Computed Drude plasma energy, volume per atom and product of resistivity and mean free path of crystals of space group Cmcm

Below are 11 crystals of space group Cmcm with their Drude plasma energy, volume per atom and product of resistivity and mean free path. All values are calculated: PBEsol, run in the unnamed code.

| crystal | Drude plasma energy (eV) | volume per atom (Å³) | resistivity × mean free path (×10⁻¹⁶ Ω m²) |
|---|---|---|---|
| In | 10.2 | 25.78 | 7.220 |
| AlCu2 | 7.8 | 12.24 | 8.205 |
| AlAg2 | 7.4 | 16.06 | 10.156 |
| LaNi | 4.6 | 21.68 | 11.308 |
| Ir2W | 4.4 | 14.48 | 11.929 |
| TaGe | 4.2 | 16.43 | 12.637 |
| Pt2W | 3.8 | 15.01 | 17.212 |
| ZrNi | 3.7 | 16.16 | 14.279 |
| CaSn | 3.1 | 29.34 | 25.768 |
| TiNi | 2.8 | 13.28 | 21.451 |
| SrSi | 2.6 | 26.73 | 33.734 |

Where the product of resistivity and mean free path is larger, the Drude plasma energy is mostly lower. Compare Pt2W and ZrNi. The product of resistivity and mean free path of Pt2W is larger (17.212 ×10⁻¹⁶ Ω m² against 14.279 ×10⁻¹⁶ Ω m²), but its Drude plasma energy, 3.8 eV, is higher than that of ZrNi, 3.7 eV. The product of resistivity and mean free path is largest for SrSi, with 33.734 ×10⁻¹⁶ Ω m², and smallest for In, with 7.220 ×10⁻¹⁶ Ω m².